Worked example: volume per atom, maximum zone-centre phonon frequency without LO shift and minimum optical phonon frequency of crystals of space group P-43m that contain tin

Consider the following 6 crystals of space group P-43m that contain tin. Their volume per atom, maximum zone-centre phonon frequency without LO shift and minimum optical phonon frequency were calculated using VASP at the r2SCAN level, and the results are given in the table. The mean atomic mass is simply worked out from the formula, and so stands apart from the calculated values.

| crystal | volume per atom (Å³) | max. phonon at Γ, no LO shift (cm⁻¹) | min. optical phonon at Γ (cm⁻¹) | mean atomic mass (u) |
|---|---|---|---|---|
| Sn3As4 | 28.1 | 224.0 | 59.01 | 94 |
| Ge5Sn3 | 27.2 | 250.5 | 63.02 | 90 |
| Si3Sn5 | 29.1 | 334.7 | 55.11 | 85 |
| Si5Sn3 | 25.2 | 428.1 | 74.50 | 62 |
| Sn5C3 | 20.3 | 479.7 | 75.73 | 79 |
| Si7Sn | 21.7 | 486.9 | 106.09 | 39 |

No crystal in the table exceeds the volume per atom of Si3Sn5, which is 29.1 Å³, and none falls below that of Sn5C3, which is 20.3 Å³. As a general tendency, where the volume per atom is larger, the minimum optical phonon frequency is lower. This does not hold for every pair. Although the volume per atom of Si7Sn (21.7 Å³) is larger than that of Sn5C3 (20.3 Å³), the minimum optical phonon frequency of Si7Sn is higher: 106.09 cm⁻¹ against 75.73 cm⁻¹.